The following table presents the elastic constant C33, elastic constant C12, Poisson's ratio and longitudinal speed of sound of 11 crystals of space group I-4, as calculated with PBEsol using VASP.

```json
[
  {"crystal": "ZnIn2Te4", "C33 (GPa)": 42.77, "C12 (GPa)": 24.11, "Poisson's ratio": 0.2619, "longitudinal speed of sound (km/s)": 2.967},
  {"crystal": "Al2HgTe4", "C33 (GPa)": 45.73, "C12 (GPa)": 19.40, "Poisson's ratio": 0.2598, "longitudinal speed of sound (km/s)": 3.059},
  {"crystal": "GaCuHg2Te4", "C33 (GPa)": 62.31, "C12 (GPa)": 40.66, "Poisson's ratio": 0.3264, "longitudinal speed of sound (km/s)": 3.214},
  {"crystal": "MgHgPb2As4", "C33 (GPa)": 63.28, "C12 (GPa)": 41.24, "Poisson's ratio": 0.3366, "longitudinal speed of sound (km/s)": 3.265},
  {"crystal": "MgHgSn2As4", "C33 (GPa)": 70.73, "C12 (GPa)": 44.44, "Poisson's ratio": 0.3174, "longitudinal speed of sound (km/s)": 3.809},
  {"crystal": "AlAsO4", "C33 (GPa)": 46.13, "C12 (GPa)": -11.49, "Poisson's ratio": 0.1814, "longitudinal speed of sound (km/s)": 4.023},
  {"crystal": "MgHgGe2As4", "C33 (GPa)": 75.06, "C12 (GPa)": 47.81, "Poisson's ratio": 0.3072, "longitudinal speed of sound (km/s)": 4.088},
  {"crystal": "LiBePS4", "C33 (GPa)": 50.59, "C12 (GPa)": 16.38, "Poisson's ratio": 0.2751, "longitudinal speed of sound (km/s)": 5.378},
  {"crystal": "Zn4SiGeO8", "C33 (GPa)": 165.24, "C12 (GPa)": 116.10, "Poisson's ratio": 0.3602, "longitudinal speed of sound (km/s)": 6.085},
  {"crystal": "ScPO4", "C33 (GPa)": 74.82, "C12 (GPa)": 38.04, "Poisson's ratio": 0.3843, "longitudinal speed of sound (km/s)": 6.610},
  {"crystal": "ZrHfSiGeO8", "C33 (GPa)": 344.62, "C12 (GPa)": 192.09, "Poisson's ratio": 0.3162, "longitudinal speed of sound (km/s)": 7.360}
]
```

Among the crystals in the table, ScPO4 has the highest Poisson's ratio, at 0.3843, and AlAsO4 has the lowest Poisson's ratio, at 0.1814. The table shows a tendency for the elastic constant C33 to increase along with the Poisson's ratio, such that crystals with a higher Poisson's ratio mostly have a higher elastic constant C33. A counterexample is provided by GaCuHg2Te4 and MgHgGe2As4. With a Poisson's ratio of 0.3264, GaCuHg2Te4 exceeds the 0.3072 of MgHgGe2As4 in this respect, yet its elastic constant C33 is lower: 62.31 GPa, as opposed to 75.06 GPa for MgHgGe2As4. In the comparison of MgHgPb2As4 with ZrHfSiGeO8, the expected relation is again not observed: MgHgPb2As4 shows the higher Poisson's ratio (0.3366 versus 0.3162), and yet its elastic constant C33 of 63.28 GPa is lower than the value of 344.62 GPa for ZrHfSiGeO8. For MgHgSn2As4 the Poisson's ratio is 0.3174 and for ZrHfSiGeO8 it is 0.3162, almost the same value, while the elastic constant C33 amounts to 70.73 GPa for the former and 344.62 GPa for the latter. For the crystals MgHgGe2As4 0.3072, MgHgSn2As4 0.3174, MgHgPb2As4 0.3366, related by substitution of one element down a group of the periodic table, each step brings an increase in the Poisson's ratio.